Crystals that contain boron: density and band gap

For 9 crystals that contain boron, density and band gap were computed with GPAW at the r2SCAN+D3(BJ) level and are collected below.

| crystal | structure | density (g/cm³) | band gap (eV) |
|---|---|---|---|
| InB5P2N4 | Amm2 | 3.15 | 0.00 |
| CaB6 | Pm-3m | 2.49 | 0.00 |
| B6PN5 | P-6m2 | 2.26 | 0.16 |
| AlB7P8 | P-6m2 | 2.14 | 0.34 |
| AlB3P4 | Cm | 2.80 | 0.69 |
| B2AsP | P-4m2 | 4.24 | 1.28 |
| BN | rock salt | 3.90 | 1.40 |
| Al3BN4 | P-43m | 3.35 | 4.02 |
| MgCdB4H16 | Cmm2 | 1.70 | 5.11 |

The highest density in the table belongs to B2AsP (4.24 g/cm³), the lowest to MgCdB4H16 (1.70 g/cm³). No clear relation between density and band gap is apparent in this table.